Densities of crystals that contain titanium: calculated values

The table lists the densities of 18 crystals that contain titanium, as calculated at the vdW-DF-cx level with VASP. The column for the mean atomic mass is given by the formula and does not depend on the calculations.

| crystal | density (g/cm³) | mean atomic mass (u) |
|---|---|---|
| TiSnSeO2 (Pmm2) | 5.36 | 55.51 |
| TiO2 (I4_1/amd) | 3.87 | 26.62 |
| TiGeSeO2 (Pmm2) | 4.90 | 46.29 |
| SrTiO3 (cubic perovskite) | 5.11 | 36.70 |
| CaTiO3 (cubic perovskite) | 3.94 | 27.19 |
| TiCo (CsCl type) | 6.97 | 53.40 |
| TiTaN2 (P-6m2) | 10.45 | 64.21 |
| Ti2TaRu3 (P4/mmm) | 10.98 | 96.65 |
| TiTaN2 (Imm2) | 10.48 | 64.21 |
| Ti3Cu2Mo (P-3m1) | 7.02 | 61.11 |
| Hf2TiC3 (P-3m1) | 10.55 | 73.48 |
| TiSeS (P3m1) | 4.47 | 52.97 |
| TiCu (CsCl type) | 6.53 | 55.71 |
| HfTi2NbN4 (P-6m2) | 8.60 | 52.89 |
| TiPbSeO2 (Pmm2) | 6.94 | 73.21 |
| HfTiSe4 (Cmmm) | 6.30 | 90.37 |
| Ti2Pd (P4/nmm) | 7.08 | 67.38 |
| SrTiSeO2 (Pmm2) | 4.68 | 49.29 |

The density ranges from 3.87 g/cm³ for TiO2 to 10.98 g/cm³ for Ti2TaRu3. Where the density is higher, the mean atomic mass is mostly higher too. A departure from this tendency is seen for HfTi2NbN4 and HfTiSe4. Although the density of HfTi2NbN4 (8.60 g/cm³) is higher than that of HfTiSe4 (6.30 g/cm³), its mean atomic mass is lower, at 52.89 u against 90.37 u. Although heavier atoms are found in HfTiSe4 than in HfTi2NbN4, HfTiSe4 is the less dense of the two. This is explained by the space the atoms occupy: the volume per atom is 23.838 Å³ for HfTiSe4 against 10.208 Å³ for HfTi2NbN4. As density is the mean atomic mass divided by the volume per atom, the larger volume outweighs the heavier atoms. The 3 crystals that contain tantalum have a mean density of 10.64 g/cm³, while the mean for the others is 6.15 g/cm³. In the series TiGeSeO2 4.90 g/cm³, TiSnSeO2 5.36 g/cm³, TiPbSeO2 6.94 g/cm³, where a single element is replaced by the next element down its group, the density rises at each step.